**Computed volume per atom, maximum zone-centre phonon frequency without LO shift and density of states near the Fermi level of crystals of space group P-3m1**

Calculations with r2SCAN in the unnamed code gave volume per atom, maximum zone-centre phonon frequency without LO shift and density of states near the Fermi level for 10 crystals of space group P-3m1. The table collects the results.

```
crystal   volume per atom (Å³)  max. phonon at Γ, no LO shift (cm⁻¹)  DOS within 0.2 eV of the Fermi level (states/eV per atom)
NbAlN2                   9.644                                718.86                                                       0.24
Co2RuSi6                13.252                                395.37                                                       0.32
In3Ag2                  22.896                                131.62                                                       0.37
Ge2C                    15.339                                655.80                                                       0.15
Ge2Sn                   26.882                                261.33                                                       0.05
Ti2RuC2N                 9.838                                632.57                                                       0.66
Al3Cu2                  14.535                                360.10                                                       0.21
AgSn                    22.455                                143.34                                                       0.43
SrAl2Ga2                24.018                                253.24                                                       0.46
KTiS2                   20.707                                387.88                                                       0.73
```

- Crystals with a larger volume per atom mostly have a lower maximum zone-centre phonon frequency without LO shift. The rule has exceptions.
- One exception is Ge2C. Its volume per atom of 15.339 Å³ exceeds the 13.252 Å³ of Co2RuSi6. Its maximum zone-centre phonon frequency without LO shift, 655.80 cm⁻¹, is nevertheless higher than the 395.37 cm⁻¹ of Co2RuSi6.
- The volume per atom is largest for Ge2Sn (26.882 Å³). It is smallest for NbAlN2 (9.644 Å³).